For 11 crystals of two elements, minimum optical phonon frequency and minimum direct gap were calculated with PBEsol, using VASP 6.6.1. The table gives the results.

```
crystal,structure,min. optical phonon at Γ (cm⁻¹),minimum direct gap (eV)
Si7Sn,P-4m2,74.82,0.252
SiSn,R-3m,50.74,0.426
ZrSe2,P4_2/nmc,-43.22,0.453
Cu2Se,R-3m,-60.88,0.618
Be5Pt,F-43m,281.76,0.760
Li3N,ReO3 type,251.13,1.668
BaH2,fluorite,539.60,1.741
BaO,P4_2/mnm,29.36,1.845
Y2O3,P6/mmm,134.69,2.129
CaTe,P6_3/mmc,55.08,2.328
ZnF2,P3_121,73.24,3.744
```

No clear link between minimum optical phonon frequency and minimum direct gap appears here. ZnF2 has the largest minimum direct gap in the table, 3.744 eV. Si7Sn has the smallest, 0.252 eV. Imaginary frequencies appear in the table as negative values. Where one occurs, the structure is not stable as given.